Shear modulus and density of states near the Fermi level of crystals that contain tungsten

Using the unnamed code at the PBEsol level, we obtained the shear modulus and density of states near the Fermi level of 10 crystals that contain tungsten, as listed below.

| crystal | structure | shear modulus (GPa) | DOS within 0.2 eV of the Fermi level (states/eV per atom) |
|---|---|---|---|
| WMo3C4 | Imm2 | 268 | 0.2 |
| TiW2B6 | R-3m | 185 | 0.4 |
| TaW7 | Cmmm | 143 | 0.4 |
| TaWMo4 | Cmmm | 125 | 0.5 |
| W2C | Pnnm | 182 | 0.5 |
| NbW | Cmmm | 88 | 0.6 |
| AgIr2W | P4/mmm | 110 | 0.8 |
| NbCo6W | P-6m2 | 146 | 1.0 |
| Cs2WI6 | Fm-3m | 7 | 1.1 |
| Cs2WCl6 | Fm-3m | 6 | 1.3 |

With few exceptions, the shear modulus is lower where the density of states near the Fermi level is higher. One departure from this trend involves W2C and TaW7: although the density of states near the Fermi level of W2C is higher (0.5 states/eV per atom versus 0.4 states/eV per atom), its shear modulus, 182 GPa, is higher than that of TaW7, 143 GPa.